Listed here are the work function and density of states near the Fermi level of 9 films that contain tantalum. All values were obtained from vdW-DF2 calculations run in SIESTA 5.4.2. The crystal structures had been relaxed beforehand with PBEsol, a different method from the one used here.

```
crystal,crystal structure,film,work function (eV),DOS within 0.2 eV of the Fermi level (states/eV per atom)
TiTa2(0001),P-3m1,14.1 Å,3.493,1.7
TaWN2(11-20),P3m1,9.1 Å,4.216,0.4
Hf2Ta3(001),–,"9 Å, Hf at the surface",3.197,1.2
TaTeS(001),I-4m2,15.7 Å,4.892,0.5
Zr2Hf4Ta9(001),–,"9 Å, Zr at the surface",3.067,1.2
TaMoC2(100),Imm2,4.4 Å,4.006,0.7
TaSi2(0001),P6_422,13.1 Å,4.179,0.6
Sc2Hf4Ta9(001),–,"9 Å, Sc at the surface",2.840,1.1
TiTa2Si6(001),C222,13.1 Å,4.044,0.6
```

The largest work function in the table is found for TaTeS(001) (4.892 eV), and the smallest work function for Sc2Hf4Ta9(001) (2.840 eV). A larger work function mostly goes together with a lower density of states near the Fermi level in this table. Exceptions exist, such as TiTa2(0001) compared with Sc2Hf4Ta9(001). The work function of TiTa2(0001) (3.493 eV) is larger than that of Sc2Hf4Ta9(001) (2.840 eV), but its density of states near the Fermi level (1.7 states/eV per atom) is higher than 1.1 states/eV per atom. Averaged over the 3 crystals that contain hafnium, the work function comes to 3.035 eV, while the other crystals give a mean of 4.138 eV.